The table below lists the ionisation energy and band gap of 15 films that contain indium. All values were calculated with PBE0@PBE in GPAW 26.7.0. Before these calculations, the structures were relaxed with PBEsol.

```
crystal              crystal structure                    film  ionisation energy (eV)  band gap (eV)
AlGaInN3(001)                     P2_1                   9.8 Å                     7.3            3.5
InI(010)                          Cmcm                   6.2 Å                     5.3            3.3
In2S3(0001)                       R-3c                   5.9 Å                     6.9            3.0
AlGaIn3As5(010)                     Cm                   4.2 Å                     5.9            2.9
Ga5In3As2N10(11-20)                  –  8 Å, As at the surface                     6.1            2.8
Al2In2As3P(010)                     Cm                   8.2 Å                     5.9            2.5
NaInTe2(101)                    I4/mcm                   5.4 Å                     5.0            2.4
GaInN2(010)                         Cm                   8.4 Å                     6.6            2.4
AlIn2Sb3(11-20)                   P3m1                   4.5 Å                     5.5            2.4
Al2GaIn3As3P3(010)                  Cm                  18.4 Å                     5.9            2.3
Al2GaIn3N6(010)                     Cm                   5.0 Å                     6.3            2.3
AlInAsP(010)                        Pm                  18.4 Å                     5.9            2.2
AlGaInSb2P(110)                 C222_1                  17.2 Å                     5.0            1.9
Ga3InP4(010)                        Cm                   5.9 Å                     6.1            1.7
In2BN3(110)                          –  11 Å, B at the surface                     7.1            1.4
```

Averaged over the 5 crystals that contain nitrogen, the ionisation energy is 6.7 eV. For the remaining crystals the mean is 5.7 eV. No clear trend links the band gap to the ionisation energy here.